Computed band gaps of crystals that contain iodine

The band gaps in the following table were computed in GPAW with PBE, for 7 crystals that contain iodine. The relaxation of the structures was done separately, with PBEsol, before these calculations. The mean atomic mass is given by the formula alone, so it is not a calculated result.

| crystal | structure | mean atomic mass (u) | band gap (eV) |
|---|---|---|---|
| Cs2WI3Br3 | R3m | 119 | 0.000 |
| Mg2AlTlI8 | Cmmm | 108 | 0.384 |
| NaTlPb2I6 | P4/mmm | 140 | 1.367 |
| K2LuCuI6 | Fm-3m | 108 | 1.390 |
| Na2LuAgI6 | Fm-3m | 109 | 1.962 |
| Rb2IBrO6 | Cm | 47 | 2.768 |
| CsI | CsCl type | 130 | 4.016 |

Knowing the band gap of one of these crystals doesn't tell you much about its mean atomic mass.